Calculated minimum direct gap and mean nearest-neighbour distance of crystals of space group P-6m2

This table covers 10 crystals of space group P-6m2. The minimum direct gap and mean nearest-neighbour distance shown for each were calculated with PBE+D3, with CP2K 2026.2 as the code.

| crystal | minimum direct gap (eV) | mean nearest-neighbour distance (Å) |
|---|---|---|
| In2SeS | 0.367 | 2.61 |
| GaTe | 0.385 | 2.57 |
| GaBPN | 0.586 | 1.85 |
| Ga2SeS | 0.904 | 2.42 |
| GaS | 1.340 | 2.35 |
| AlGaIn2O6 | 1.908 | 1.98 |
| Al2SeS | 2.250 | 2.39 |
| AlB7N8 | 2.740 | 1.51 |
| Ca2SeS | 2.824 | 2.82 |
| SrCaO2 | 3.330 | 2.48 |

The largest mean nearest-neighbour distance in the table belongs to Ca2SeS (2.82 Å), and the smallest to AlB7N8 (1.51 Å). The minimum direct gap and the mean nearest-neighbour distance appear unrelated in this table, at least in any clear way. For the series Al2SeS 2.39 Å, Ga2SeS 2.42 Å, In2SeS 2.61 Å, replacing the element with the next one down the group raises the mean nearest-neighbour distance every time.